In this section we look at 11 crystals of space group P2/m that contain selenium, whose lattice parameter b and mean nearest-neighbour distance were calculated with PBE in GPAW 26.7.0 and are given in the table below. The column for the mean atomic mass requires no calculation, as it is given by the formula of each crystal.

| crystal | b (Å) | mean atomic mass (u) | mean nearest-neighbour distance (Å) |
|---|---|---|---|
| ZnHgPb6Se8 | 4.42 | 133.81 | 2.77 |
| Sn4Te2SeS | 4.36 | 105.13 | 3.03 |
| ZnCdPb6Se8 | 4.35 | 128.30 | 2.87 |
| IrMoTe2Se2 | 3.91 | 116.89 | 2.60 |
| MgGaSe2I | 3.79 | 75.77 | 2.66 |
| ZrCrAgSe4 | 3.76 | 81.00 | 2.63 |
| OsMoTe2Se2 | 3.74 | 116.55 | 2.56 |
| MgAlSe2I | 3.73 | 67.23 | 2.62 |
| RuMoTe2Se2 | 3.65 | 101.69 | 2.57 |
| FeSeS | 3.51 | 55.63 | 2.29 |
| Ta2NbWSe8 | 3.43 | 105.87 | 2.55 |

The lattice parameter b ranges from 3.43 Å for Ta2NbWSe8 up to 4.42 Å for ZnHgPb6Se8. We can see a general tendency here: where the lattice parameter b is larger, the mean nearest-neighbour distance is mostly larger as well. IrMoTe2Se2 is one case that doesn't fit. Its lattice parameter b of 3.91 Å is larger than the 3.76 Å of ZrCrAgSe4. Its mean nearest-neighbour distance of 2.60 Å is smaller than the 2.63 Å of ZrCrAgSe4.

Calculations of this kind do not tell us whether all of these crystals can actually be made, and some of them exist only on paper.